Volume per atom and density of crystals of three elements: calculated values

Calculations with PBEsol in ABINIT were made for 8 crystals of three elements, and the volume per atom and density obtained from them are listed below. No calculation was needed for the mean atomic mass, which was obtained from the formula of each crystal.

```
crystal            mean atomic mass (u)  volume per atom (Å³)  density (g/cm³)
ScTiN2 (P4/mmm)                      30                10.112              5.0
Ba2PbO4 (I4/mmm)                     78                17.623              7.3
Al2GeC (P6_3/mmc)                    35                13.111              4.4
Al2GaAs3 (Imm2)                      58                22.833              4.2
RuWC2 (P3m1)                         77                12.075             10.6
VInO4 (Cmcm)                         38                13.590              4.7
AlIn3N4 (P3m1)                       53                14.208              6.2
Si3SnO8 (C2/m)                       28                 8.816              5.2
```

The volume per atom ranged from 8.816 Å³ for Si3SnO8 to 22.833 Å³ for Al2GaAs3. As a tendency, the volume per atom increased along with the mean atomic mass across the table.

An exception was found in RuWC2 and VInO4. Although the mean atomic mass was higher for RuWC2 (77 u) than for VInO4 (38 u), the volume per atom of RuWC2 was smaller: 12.075 Å³ against 13.590 Å³. For the 3 crystals that contain aluminium, the mean volume per atom was 16.717 Å³. For the rest of the table it was 12.443 Å³.